**Mean nearest-neighbour distance, elastic constant C11, Young's modulus and Debye temperature for a set of crystals with the cubic Laves structure**

This table lists the mean nearest-neighbour distance, elastic constant C11, Young's modulus and Debye temperature of 11 crystals with the cubic Laves structure. All values were calculated with PBEsol in VASP 6.6.1.

| crystal | mean nearest-neighbour distance (Å) | C11 (GPa) | Young's modulus (GPa) | elastic Debye temperature (K) |
|---|---|---|---|---|
| V2W | 2.5886 | 394.6 | 266.2 | 412.0 |
| ZrCo2 | 2.5421 | 310.7 | 251.9 | 467.4 |
| TiMo2 | 2.7445 | 280.5 | 182.3 | 380.5 |
| Cu2Pt | 2.4995 | 277.5 | 186.7 | 317.3 |
| LuRh2 | 2.7567 | 262.0 | 210.1 | 328.4 |
| LiPt2 | 2.7466 | 226.4 | 205.6 | 320.0 |
| CaPt2 | 2.8427 | 222.4 | 176.8 | 288.0 |
| LuAl2 | 2.8709 | 189.7 | 161.3 | 391.0 |
| CaPd2 | 2.8443 | 153.8 | 116.9 | 304.4 |
| MgCu2 | 2.5957 | 153.4 | 127.6 | 395.1 |
| SrAl2 | 3.0669 | 101.5 | 95.1 | 394.9 |

As a rule, the mean nearest-neighbour distance is smaller where the elastic constant C11 is higher. This is a tendency, not a strict law. LuRh2 and MgCu2 go against this tendency. LuRh2 has the higher elastic constant C11 of the two (262.0 GPa against 153.4 GPa), yet its mean nearest-neighbour distance (2.7567 Å) is larger than that of MgCu2 (2.5957 Å). Of the crystals listed, SrAl2 has the largest mean nearest-neighbour distance (3.0669 Å) and Cu2Pt the smallest (2.4995 Å).